### Table of mean nearest-neighbour distance and density for crystals that contain tin

The table lists the mean nearest-neighbour distance and density of 11 crystals that contain tin, calculated with PBEsol+SOC in the unnamed code. Unlike the other columns, the mean atomic mass is fixed by the chemical formula.

```
crystal,structure,mean nearest-neighbour distance (Å),density (g/cm³),mean atomic mass (u)
MgSnSe3,R-3,2.6560,5.19,76.0
GeSnSe2,R-3m,2.8434,6.09,87.3
KLaSn2O6,P4/mmm,2.1831,6.36,51.1
CaSn3,Cu3Au type,3.3150,6.38,99.1
SnTe,rock salt,3.1445,6.58,123.2
SrSn3,Cu3Au type,3.3798,6.75,110.9
GeSn,I-4m2,2.8218,7.03,95.7
BaSn3,Cu3Au type,3.4510,7.05,123.4
SnO2,P4_2/nmc,2.0321,7.32,50.2
YSn3,Cu3Au type,3.2858,7.36,111.3
AuSn,NiAs type,2.8035,11.73,157.8
```

In most cases, a crystal whose mean atomic mass is higher also has a larger mean nearest-neighbour distance. An exception: AuSn, with a higher mean atomic mass than CaSn3 (157.8 u against 99.1 u), has a mean nearest-neighbour distance of 2.8035 Å, which is smaller than the 3.3150 Å of CaSn3.